## Lattice parameter a, formation energy and density across a set of crystals of space group Pmn2_1 that contain carbon

For 7 crystals of space group Pmn2_1 that contain carbon, we collect here the lattice parameter a, formation energy and density as calculated with PET-MAD-S 1.6 using UPET.

\begin{tabular}{lrrr}
\hline
crystal & a (Å) & formation energy (eV/atom) & density (g/cm³) \\
\hline
HgSiB2C & 2.9407 & 0.41 & 6.37 \\
Si2GeC & 3.3441 & 0.16 & 3.97 \\
GeSn2C & 3.8500 & 0.53 & 6.22 \\
VWCN & 2.8328 & -0.68 & 11.31 \\
GePb2C & 4.0181 & 0.91 & 8.37 \\
TaWCN & 2.9371 & -0.66 & 15.16 \\
NbWCN & 2.9339 & -0.64 & 11.69 \\
\hline
\end{tabular}

The lattice parameter a spans from 2.8328 Å for VWCN up to 4.0181 Å for GePb2C. There is a general trend for the formation energy to be higher where the lattice parameter a is larger.

Si2GeC does not fit this tendency: its lattice parameter a is larger than that of HgSiB2C (3.3441 Å against 2.9407 Å), yet its formation energy is lower (0.16 eV/atom against 0.41 eV/atom). When a single element is replaced by the next heavier member of its group, the lattice parameter a increases each time (VWCN 2.8328 Å, NbWCN 2.9339 Å, TaWCN 2.9371 Å). Taken as a group, the 3 crystals that contain germanium show a mean lattice parameter a of 3.7374 Å. For the remaining crystals the mean is 2.9111 Å. With a lattice parameter a of 2.9407 Å for HgSiB2C and 2.9371 Å for TaWCN, the two are almost alike in this respect, but their formation energy is quite different: 0.41 eV/atom against -0.66 eV/atom.